This table covers 9 crystals of three elements. For each, it gives the transverse speed of sound and volume per atom. We calculated them with LDA in GPAW 26.7.0. LDA typically underestimates volumes a little. As a result, densities are slightly high.

```json
[
  {"crystal": "Hg4Te3S", "structure": "P-43m", "transverse speed of sound (km/s)": 1.3, "volume per atom (Å³)": 30.9},
  {"crystal": "HgCdSe2", "structure": "P-4m2", "transverse speed of sound (km/s)": 1.5, "volume per atom (Å³)": 27.5},
  {"crystal": "Hg2SeS", "structure": "P-4m2", "transverse speed of sound (km/s)": 1.4, "volume per atom (Å³)": 26.3},
  {"crystal": "In2AsP", "structure": "P-4m2", "transverse speed of sound (km/s)": 2.4, "volume per atom (Å³)": 25.8},
  {"crystal": "Y4P3S", "structure": "Pm-3m", "transverse speed of sound (km/s)": 3.8, "volume per atom (Å³)": 21.0},
  {"crystal": "CdZnS2", "structure": "P-4m2", "transverse speed of sound (km/s)": 2.3, "volume per atom (Å³)": 21.0},
  {"crystal": "BaSnO3", "structure": "cubic perovskite", "transverse speed of sound (km/s)": 3.8, "volume per atom (Å³)": 13.6},
  {"crystal": "Ru2SiGe", "structure": "Heusler", "transverse speed of sound (km/s)": 3.2, "volume per atom (Å³)": 12.7},
  {"crystal": "AlAuO2", "structure": "R-3m", "transverse speed of sound (km/s)": 2.8, "volume per atom (Å³)": 10.9}
]
```

Among these crystals, 3 contain mercury. Their mean transverse speed of sound is 1.4 km/s. For the rest it is 3.0 km/s. There is an inverse trend between the transverse speed of sound and the volume per atom. Crystals with a higher transverse speed of sound mostly show a smaller volume per atom. Y4P3S and AlAuO2 go against this trend. Y4P3S has the higher transverse speed of sound of the two, 3.8 km/s against 2.8 km/s. Yet its volume per atom is larger: 21.0 Å³ against 10.9 Å³.